Calculations with LDA in CP2K 2026.2 were carried out for 18 crystals that contain magnesium, and the resulting effective hole masses are tabulated below. The calculations were based on structures previously relaxed with PBE. Mean atomic masses are taken from the chemical formula and are not results of the calculations.

```
crystal             mean atomic mass (u)  hole mass (mₑ)
MgCd4Te5 (Imm2)                   111.19            0.16
MgPbSeS (R3m)                      85.63            0.25
MgZn4Se4S (R3m)                    63.38            0.26
MgZnSe2 (R3m)                      61.91            0.27
Mg2ZnTe2S (P3m1)                   66.88            0.28
Mg5ZnSe6 (R3)                      55.06            0.42
Mg8TeSe3S4 (P3m1)                  42.95            0.43
MgZn2CdO4 (Cm)                     41.43            0.45
MgZnCdO3 (Cm)                      41.68            0.45
MgMnS2 (C2/m)                      35.84            0.59
Mg2ZnCdO4 (Pm)                     36.30            0.71
Mg2SnS4 (Pnma)                     42.22            0.91
MgO (P6_3mc)                       20.15            0.94
Mg3Zn5O8 (Imm2)                    32.99            0.94
Mg3CdO4 (P2/m)                     31.17            1.09
Mg4Ti2SiGeO12 (R3)                 24.28            1.63
Mg3CdGe4O8 (Pm)                    37.74            1.80
MgI2O6 (P2_1)                      41.57            2.14
```

MgI2O6 has the largest effective hole mass of the table, 2.14 mₑ, and MgCd4Te5 the smallest, 0.16 mₑ. The effective hole mass mostly decreases as the mean atomic mass increases. MgI2O6 does not follow this tendency. Compared with MgO, it has the higher mean atomic mass (41.57 u against 20.15 u), but the larger effective hole mass (2.14 mₑ against 0.94 mₑ). In addition, Mg2SnS4 deviates from the tendency when compared with MgZn2CdO4. Its mean atomic mass is higher (42.22 u compared with 41.43 u), whereas its effective hole mass is larger than that of MgZn2CdO4 (0.91 mₑ compared with 0.45 mₑ). The mean effective hole mass is 1.13 mₑ for the 9 crystals that contain oxygen and 0.40 mₑ for all others in the table.